For 7 crystals of space group Pmm2 that contain arsenic, the following table gives the effective hole mass, Poisson's ratio and formation energy. All values were calculated with PBEsol, using GPAW.

| crystal | hole mass (mₑ) | Poisson's ratio | formation energy (eV/atom) |
|---|---|---|---|
| B4SbAsP2 | 0.26 | 0.157 | -0.06 |
| Al2SbAs | 0.29 | 0.268 | -0.25 |
| Al6Sb3As2P | 0.29 | 0.268 | -0.27 |
| Al3GaSbAs3 | 0.17 | 0.270 | -0.30 |
| AlInAsP | 0.18 | 0.286 | -0.34 |
| Al4SbAsP2 | 0.36 | 0.274 | -0.39 |
| Al8As7P | 0.24 | 0.271 | -0.45 |

Looking down the column for Poisson's ratio, we find the highest value for AlInAsP (0.286) and the lowest for B4SbAsP2 (0.157). As a rule, though not always, the crystals whose Poisson's ratio is higher are those whose formation energy is lower. Not every pair fits, however. For AlInAsP and Al8As7P the Poisson's ratio is 0.286 and 0.271, and the formation energy is -0.34 eV/atom and -0.45 eV/atom, so the higher Poisson's ratio here goes with the higher formation energy.